**Computed density and lattice parameter a across crystals of space group P4/mmm that contain hydrogen**

Below you'll find density and lattice parameter a of 8 crystals of space group P4/mmm that contain hydrogen, as calculated with r2SCAN in VASP. Keep in mind that the mean atomic mass is simply worked out from the formula.

```
crystal	mean atomic mass (u)	density (g/cm³)	a (Å)
LiMgH2	8.32	1.163	3.7289
CaMgH4	11.40	1.750	3.5653
AlH2F	12.00	1.947	3.3575
RbKH2	31.65	2.106	4.1315
MgAlHC	16.08	2.726	3.0132
InH2F	33.96	3.736	3.7523
LiCdH2	30.34	4.250	3.9207
ZnAuH2	66.09	8.683	3.1179
```

RbKH2 has the largest lattice parameter a here (4.1315 Å), and MgAlHC the smallest (3.0132 Å). Mean atomic mass and lattice parameter a show no clear relation here.